## The distance to the site's neighbours and change in volume per atom of zirconium-doped crystals

We collect here the distance to the site's neighbours and change in volume per atom of 11 zirconium-doped crystals. PBEsol calculations in GPAW 26.7.0 provide every value.

```
crystal,crystal structure,defect,mean distance to neighbours (Å),change in volume (%)
Ta2O5,Pbam,"Zr-doped, cell of 28 atoms",2.020,5.600
ScTiH4,R-3m,"Zr-doped, cell of 24 atoms",2.032,3.390
Ti3NbAl2C2,P3m1,"Zr-doped, cell of 32 atoms",2.250,1.236
TaNbVC3,P3m1,"Zr-doped, cell of 24 atoms",2.254,1.224
ScTaC2,R-3m,"Zr-doped, cell of 28 atoms",2.272,1.252
HfC,rock salt,"Zr-doped, cell of 32 atoms",2.319,0.183
YC2,I4/mmm,"Zr-doped, cell of 24 atoms",2.501,-2.534
TiAlCu2,Heusler,"Zr-doped, cell of 32 atoms",2.672,1.420
HfZn2,cubic Laves,"Zr-doped, cell of 24 atoms",3.038,0.195
HfAl2,P6_3/mmc,"Zr-doped, cell of 36 atoms",3.111,0.168
NaGa4,I4/mmm,"Zr-doped, cell of 25 atoms",3.399,0.151
```

Zr-doped NaGa4 has the largest distance to the site's neighbours in the table, 3.399 Å, and Zr-doped Ta2O5 the smallest, 2.020 Å. A larger distance to the site's neighbours usually goes with a smaller change in volume per atom, although the trend is not strict. Compare Zr-doped TiAlCu2 with Zr-doped TaNbVC3: the distance to the site's neighbours of Zr-doped TiAlCu2, 2.672 Å, exceeds that of Zr-doped TaNbVC3, 2.254 Å, yet the change in volume per atom of Zr-doped TiAlCu2, 1.420 %, is larger than the 1.224 % of Zr-doped TaNbVC3. Averaged over the 3 crystals that contain tantalum, the distance to the site's neighbours comes to 2.182 Å, compared with 2.665 Å for the rest.